Here are 7 crystals of space group Ama2 that contain tungsten together with their lattice parameter b and lattice parameter c. These values are calculated, not measured: the method is PBEsol, and the program is VASP 6.6.1.

```
crystal  b (Å)  c (Å)
Ta2PtW    7.21  7.168
TaW3      7.17  7.174
WMo       7.11  7.109
W3Mo      7.08  7.082
TiW3      7.07  7.060
ReW2Mo    7.04  7.041
AlWMo2    6.99  6.995
```

There is a clear tendency here: where the lattice parameter b is larger, the lattice parameter c is usually larger too. An exception appears with Ta2PtW and TaW3. Although Ta2PtW has the larger lattice parameter b (7.21 Å against 7.17 Å), its lattice parameter c of 7.168 Å is smaller than the 7.174 Å of TaW3.

The 4 crystals that contain molybdenum have a mean lattice parameter c of 7.057 Å. For the others, the mean is 7.134 Å. The lattice parameter c ranges from 6.995 Å for AlWMo2 up to 7.174 Å for TaW3.